Here we collect 15 films with (0001) faces. For each one the table gives the work function, density of states near the Fermi level and mean nearest-neighbour distance, calculated with PBEsol using GPAW 26.7.0.

<table>
<tr><th>crystal</th><th>crystal structure</th><th>film</th><th>work function (eV)</th><th>DOS within 0.2 eV of the Fermi level (states/eV per atom)</th><th>mean nearest-neighbour distance (Å)</th></tr>
<tr><td>Y(0001)</td><td>hcp</td><td>8.4 Å</td><td>3.38</td><td>2.20</td><td>3.4340</td></tr>
<tr><td>HfTaSi4(0001)</td><td>–</td><td>9 Å, Hf at the surface</td><td>3.60</td><td>0.60</td><td>2.5955</td></tr>
<tr><td>Li3Al2(0001)</td><td>R-3m</td><td>14.0 Å</td><td>4.21</td><td>0.44</td><td>2.6892</td></tr>
<tr><td>In3Ni2(0001)</td><td>P-3m1</td><td>15.8 Å</td><td>4.29</td><td>0.36</td><td>2.6199</td></tr>
<tr><td>Li3Ga2(0001)</td><td>R-3m</td><td>18.4 Å</td><td>4.33</td><td>0.36</td><td>2.6254</td></tr>
<tr><td>Ga(0001)</td><td>–</td><td>12 Å, Ga at the surface</td><td>4.49</td><td>0.46</td><td>2.6303</td></tr>
<tr><td>Ti(0001)</td><td>hcp</td><td>13.8 Å</td><td>4.51</td><td>1.47</td><td>2.7522</td></tr>
<tr><td>Zn(0001)</td><td>–</td><td>7 Å, Zn at the surface</td><td>4.52</td><td>0.22</td><td>2.6120</td></tr>
<tr><td>Ag(0001)</td><td>hcp</td><td>9.5 Å</td><td>4.59</td><td>0.30</td><td>2.8488</td></tr>
<tr><td>Mo3Sn(0001)</td><td>P6_3/mmc</td><td>4.7 Å</td><td>4.77</td><td>0.80</td><td>2.6653</td></tr>
<tr><td>Ti3Ta2(0001)</td><td>–</td><td>12 Å, Ta at the surface</td><td>4.99</td><td>1.63</td><td>2.8489</td></tr>
<tr><td>Co(0001)</td><td>–</td><td>10 Å, Co at the surface</td><td>5.14</td><td>0.96</td><td>2.4123</td></tr>
<tr><td>Au(0001)</td><td>P6_3/mmc</td><td>11.9 Å</td><td>5.34</td><td>0.32</td><td>2.8884</td></tr>
<tr><td>Pd2Pt(0001)</td><td>P-3m1</td><td>6.7 Å</td><td>5.37</td><td>2.08</td><td>2.7464</td></tr>
<tr><td>Pd(0001)</td><td>P6_3/mmc</td><td>11.3 Å</td><td>5.38</td><td>2.24</td><td>2.7357</td></tr>
</table>

The largest work function in the table belongs to Pd(0001) (5.38 eV). The smallest work function belongs to Y(0001) (3.38 eV). Knowing the work function of one of these crystals tells you little about its density of states near the Fermi level. Compare Au(0001) and Pd(0001). Their work function is close (5.34 eV versus 5.38 eV), while their density of states near the Fermi level is not (0.32 states/eV per atom versus 2.24 states/eV per atom).